### Table of c-axis thermal expansion coefficient at 300 K and elastic constant C11 for crystals of space group P6_3/mmc

Calculations with PET-OMAD-S in UPET gave the c-axis thermal expansion coefficient at 300 K and elastic constant C11 shown here. The table contains 6 crystals of space group P6_3/mmc.

```
crystal  c-axis thermal expansion coefficient at 300 K (×10⁻⁶/K)  C11 (GPa)
Na3As                                                        −10      45.87
BaAgBi                                                        46      87.31
BaAgSb                                                        42      96.48
BaAgAs                                                        36     108.43
KNbS2                                                          4     121.62
Si                                                            −5     157.69
```

In this table, the c-axis thermal expansion coefficient at 300 K does not follow the elastic constant C11 in any clear way. Consider the series BaAgAs 108.43 GPa, BaAgSb 96.48 GPa, BaAgBi 87.31 GPa. One element moves down its group, and the elastic constant C11 falls at every step. The highest elastic constant C11 in the table belongs to Si, at 157.69 GPa. The lowest belongs to Na3As, at 45.87 GPa.